## Band gap, volume per atom and lattice parameter c of crystals with the rutile structure

This table holds calculated band gap, volume per atom and lattice parameter c for 8 crystals with the rutile structure. The method was RPBE, and the program was SIESTA 5.4.2.

```
crystal  band gap (eV)  volume per atom (Å³)  c (Å)
Ti2N             0.000                12.720   3.06
IrO2             0.000                11.057   3.20
SnO2             0.000                13.270   3.30
GeO2             0.481                10.247   2.96
CoF2             0.482                12.624   3.29
NiF2             0.783                12.155   3.18
VF2              0.852                13.423   3.34
SiO2             4.670                 8.193   2.71
```

At the ends of the lattice parameter c range stand SiO2, with 2.71 Å, and VF2, with 3.34 Å. Broadly, volume per atom rises with lattice parameter c. The tendency fails for IrO2 and Ti2N: lattice parameter c 3.20 Å against 3.06 Å, volume per atom 11.057 Å³ against 12.720 Å³. The crystal with the larger lattice parameter c, IrO2, has the smaller volume per atom. The 3 crystals that contain fluorine have a mean lattice parameter c of 3.27 Å, the others one of 3.05 Å.